**Minimum direct gap, electron affinity and energy above the bulk of sheets that contain chlorine**

Listed below are 12 sheets that contain chlorine together with their minimum direct gap, electron affinity and energy above the bulk, as obtained from calculations with rev-vdW-DF2 in VASP.

```
crystal            form  minimum direct gap (eV)  electron affinity (eV)  energy above the bulk (J/m²)
BeCl2          3 layers                      6.2                     1.9                           0.3
AlCl3          2 layers                      5.3                     2.7                           0.2
CaCl2          2 layers                      5.8                     2.7                           0.2
AgPb4ClO4  single layer                      2.7                     3.0                           0.5
ZnCl2          4 layers                      4.1                     3.8                           0.2
CdSnCl4    single layer                      3.4                     4.0                           0.2
ScAlCl6        2 layers                      3.8                     4.4                           0.2
CdCl2          3 layers                      3.5                     4.6                           0.2
Ge2NCl         2 layers                      1.1                     4.8                           0.3
ZrNCl      single layer                      2.1                     4.9                           0.2
SnPbCl2O2      2 layers                      2.5                     5.1                           0.2
CoIrCl6        2 layers                      0.9                     5.5                           0.2
```

Crystals with a larger electron affinity tend to have a smaller minimum direct gap, although the relation is not strict. Against this tendency, ScAlCl6 has a larger electron affinity than AgPb4ClO4 (4.4 eV and 3.0 eV) but a larger minimum direct gap (3.8 eV and 2.7 eV). The comparison between SnPbCl2O2 and Ge2NCl yields an additional exception, since SnPbCl2O2 combines the larger electron affinity (5.1 eV versus 4.8 eV) with a minimum direct gap that is larger than that of Ge2NCl (2.5 eV versus 1.1 eV). The crystals CoIrCl6 and BeCl2 mark the two ends of the range in electron affinity, with 5.5 eV and 1.9 eV, respectively.